A table of point defects in crystals that contain phosphorus with their maximum gap near the Fermi level, distance to the site's neighbours and change in volume per atom

For this exercise, the maximum gap near the Fermi level, distance to the site's neighbours and change in volume per atom of 6 point defects in crystals that contain phosphorus were calculated with PBE+D3(BJ), using the unnamed plane-wave code, and collected in the table below.

| crystal | crystal structure | defect | max. gap near the Fermi level (eV) | mean distance to neighbours (Å) | change in volume (%) |
|---|---|---|---|---|---|
| SnSbPS6 | R3 | In-doped, cell of 36 atoms | 0.7 | 2.670 | −0.93 |
| Al2PBrCl2 | P2/m | Zr-doped, cell of 24 atoms | 1.3 | 2.553 | 1.36 |
| AgBiP2Se6 | R-3 | Te-doped, cell of 40 atoms | 1.0 | 2.466 | 0.85 |
| ZrPCl | P3m1 | O-doped, +2.4% biaxial strain in the (0001) plane, cell of 27 atoms | 1.6 | 2.119 | −0.87 |
| AsPO4 | Pnma | Si-doped, cell of 48 atoms | 4.5 | 1.638 | 0.86 |
| AlB2PN2 | Cm | 8.33% O | 0.4 | 1.420 | −2.85 |

The maximum gap near the Fermi level was largest for Si-doped AsPO4 and smallest for AlB2PN2 with 8.33% O, with values of 4.5 eV and 0.4 eV. The table showed a tendency for the maximum gap near the Fermi level to be larger in crystals whose change in volume per atom was larger. One exception was Zr-doped Al2PBrCl2. Its change in volume per atom of 1.36 % was larger than the −0.87 % of O-doped ZrPCl, but its maximum gap near the Fermi level of 1.3 eV was smaller than the 1.6 eV of O-doped ZrPCl. Nearly equal changes in volume per atom did not mean similar maximum gaps near the Fermi level: Te-doped AgBiP2Se6 and Si-doped AsPO4, at 0.85 % and 0.86 %, had maximum gaps near the Fermi level of 1.0 eV and 4.5 eV.